**Computed elastic constant C13, Poisson's ratio, shear modulus and Debye temperature for crystals of space group P3m1 that contain oxygen**

We ran SevenNet-0 calculations in SevenNet for 9 crystals of space group P3m1 that contain oxygen. The table shows the resulting elastic constant C13, Poisson's ratio, shear modulus and Debye temperature.

| crystal | C13 (GPa) | Poisson's ratio | shear modulus (GPa) | elastic Debye temperature (K) |
|---|---|---|---|---|
| HfTiSO | 70.01 | 0.30 | 47.0 | 330.51 |
| LaGdO3 | 78.68 | 0.39 | 28.7 | 266.18 |
| MgCd2CoO4 | 80.12 | 0.39 | 22.2 | 282.31 |
| MgZnCd2O4 | 81.67 | 0.39 | 24.8 | 295.63 |
| AlCuO2 | 86.11 | 0.40 | 25.0 | 353.65 |
| Mg4Zn3NiO8 | 86.38 | 0.35 | 38.4 | 446.20 |
| MgCu3O4 | 96.11 | 0.43 | 17.9 | 283.85 |
| ScGa2InO6 | 100.34 | 0.37 | 47.9 | 433.45 |
| MgNiO2 | 101.86 | 0.30 | 72.4 | 595.66 |

Where the Debye temperature is higher, the elastic constant C13 is usually higher too. Not all crystals follow this. HfTiSO has a higher Debye temperature than MgCd2CoO4, 330.51 K against 282.31 K. Its elastic constant C13, 70.01 GPa, is still lower than the 80.12 GPa of MgCd2CoO4. Of all crystals here, MgNiO2 has the highest elastic constant C13 (101.86 GPa) and HfTiSO the lowest elastic constant C13 (70.01 GPa).